**Mean nearest-neighbour distance and surface energy in films that contain gallium**

Calculations with PET-MAD-S 1.6, performed in UPET, provide the mean nearest-neighbour distance and surface energy of 9 films that contain gallium, which are shown in the table.

\begin{tabular}{lrrrr}
\hline
crystal & crystal structure & film & mean nearest-neighbour distance (Å) & surface energy (J/m²) \\
\hline
Ta2Ga3(100) & P4/m & 22.4 Å & 2.653 & 1.7 \\
AlGaNi2(110) & Heusler & 8.1 Å & 2.438 & 1.4 \\
TaGaO4(110) & I4\_1/amd & 6.8 Å & 1.876 & 1.2 \\
GaIn4As5(100) & I-4 & 9.5 Å & 2.611 & 0.9 \\
GaAu(100) & Pnma & 6.2 Å & 2.568 & 0.9 \\
AlGaO3(100) & C2/m & 17.5 Å & 1.840 & 0.8 \\
GaInSb2(11-20) & R3m & 6.6 Å & 2.689 & 0.5 \\
GaBi(110) & zinc blende & 11.4 Å & 2.742 & 0.4 \\
GaSe(11-20) & NiAs type & 3.8 Å & 2.553 & 0.1 \\
\hline
\end{tabular}

Of all the entries, GaSe(11-20) shows the lowest surface energy and Ta2Ga3(100) the highest, with values of 0.1 J/m² and 1.7 J/m² respectively. In this table, the mean nearest-neighbour distance and the surface energy show no clear relation to each other. Although Ta2Ga3(100) and GaInSb2(11-20) are almost equal in mean nearest-neighbour distance, at 2.653 Å and 2.689 Å, their surface energy differs markedly: 1.7 J/m² against 0.5 J/m².